### Computed values of band gap and effective hole mass, crystals that contain molybdenum

This table holds the calculated band gap and effective hole mass of 12 crystals that contain molybdenum. The calculations were done in CP2K 2026.2 at the PBE level. Before these calculations, all structures were relaxed with PBE+D3(BJ). The column with the mean atomic mass needs no calculation, since the formula alone determines it.

```
crystal            band gap (eV)  mean atomic mass (u)  hole mass (mₑ)
WMoTe4 (C2/m)               0.64                 131.7           1.202
WMoTe2Se2 (Imm2)            0.65                 115.5           1.145
W3MoTe2Se6 (Pmm2)           0.76                 114.7           0.945
MoTeSe (R3m)                0.56                 100.8           1.008
WMoSe4 (Pmmn)               0.81                  99.3           0.852
WMoSe3S (Cm)                0.77                  91.5           0.840
WMoSe2S2 (Cm)               0.79                  83.6           0.747
W2MoTeS5 (Cm)               0.84                  83.5           0.785
W3MoSeS7 (P3m1)             0.69                  79.2           0.835
WMoS4 (Pmmn)                0.82                  68.0           0.672
WMo3S8 (Cm)                 0.80                  60.7           0.655
WMo3S8 (Pm)                 0.82                  60.7           0.663
```

The largest effective hole mass in the table belongs to WMoTe4, with 1.202 mₑ, and the smallest to WMo3S8 (Cm), with 0.655 mₑ. Crystals with a higher mean atomic mass mostly have a larger effective hole mass as well. WMoSe2S2 and W3MoSeS7 go against this tendency. With a mean atomic mass of 83.6 u, WMoSe2S2 is above W3MoSeS7 (79.2 u), while the effective hole mass of WMoSe2S2, 0.747 mₑ, is smaller than that of W3MoSeS7, 0.835 mₑ. The mean effective hole mass is 0.742 mₑ for the 7 crystals that contain sulfur and 1.030 mₑ for all others.